## Elastic constant C11, bulk modulus and Poisson's ratio of crystals of space group Pm-3m that contain oxygen

The table lists the elastic constant C11, bulk modulus and Poisson's ratio of 12 crystals of space group Pm-3m that contain oxygen, calculated with PBEsol in SIESTA 5.4.2. The mean atomic mass follows from the formula alone and was not calculated.

| crystal | mean atomic mass (u) | C11 (GPa) | bulk modulus (GPa) | Poisson's ratio |
|---|---|---|---|---|
| La3SnO | 110.3 | 137 | 79.77 | 0.2892 |
| La3ZrO | 104.8 | 111 | 72.61 | 0.2928 |
| WO | 99.9 | 604 | 335.40 | 0.3385 |
| Ag3IO | 93.3 | 101 | 81.17 | 0.4444 |
| Cu3IO | 66.7 | 113 | 105.09 | 0.4611 |
| NbO | 54.5 | 597 | 269.30 | 0.2504 |
| K3IO | 52.0 | 44 | 21.25 | 0.2192 |
| Na3IO | 42.4 | 61 | 32.52 | 0.2155 |
| Ca3GeO | 41.8 | 133 | 61.16 | 0.1639 |
| Ca3SiO | 32.9 | 142 | 67.96 | 0.1731 |
| Ca3CO | 29.6 | 183 | 72.05 | 0.1898 |
| Mg3CuO4 | 25.1 | 290 | 159.43 | 0.2198 |

The bulk modulus ranges from 21.25 GPa for K3IO to 335.40 GPa for WO. For the majority of entries, a higher bulk modulus is accompanied by a higher elastic constant C11. The tendency does not hold for Ag3IO relative to Ca3SiO: with 81.17 GPa against 67.96 GPa, Ag3IO has the higher bulk modulus, but its elastic constant C11 of 101 GPa is lower than that of Ca3SiO, 142 GPa. Along Ca3CO 72.05 GPa, Ca3SiO 67.96 GPa, Ca3GeO 61.16 GPa, where one element descends its group in the periodic table, every step lowers the bulk modulus.